For 11 crystals that contain platinum, the volume per atom and density shown below come from calculations with PBE, run in VASP. Unlike the other columns, the mean atomic mass needs no calculation, since the formula alone fixes it.

| crystal | structure | volume per atom (Å³) | density (g/cm³) | mean atomic mass (u) |
|---|---|---|---|---|
| PtIr2 | cubic Laves | 16.09 | 19.9 | 193.17 |
| Pt2Mo | Immm | 15.38 | 17.5 | 162.04 |
| Ni2Pt | P-3m1 | 12.78 | 13.5 | 104.16 |
| PtAs | Fd-3m | 16.97 | 13.2 | 135.00 |
| Pt3WTe | Pm-3m | 23.17 | 12.9 | 179.34 |
| PtSe | WC type | 19.26 | 11.8 | 137.03 |
| Pt2B2Cl | I4/mmm | 14.45 | 10.3 | 89.45 |
| PtSb2 | CdI2 type | 24.76 | 9.8 | 146.20 |
| PtS | zinc blende | 19.83 | 9.5 | 113.57 |
| PtSn2Te3 | R-3m | 29.62 | 7.6 | 135.88 |
| Rb2Pt | P1 | 49.75 | 4.1 | 122.01 |

As a rule, the density falls as the volume per atom rises in this table. PtAs and Pt2B2Cl go against this tendency. PtAs has the larger volume per atom (16.97 Å³ against 14.45 Å³), yet its density is higher than that of Pt2B2Cl: 13.2 g/cm³ compared with 10.3 g/cm³. Although PtAs has the larger volume per atom, it is the denser of the two, because its atoms are heavier on average: 135.00 u against 89.45 u for Pt2B2Cl. Rb2Pt tops the list for volume per atom with 49.75 Å³, while Ni2Pt comes last with 12.78 Å³.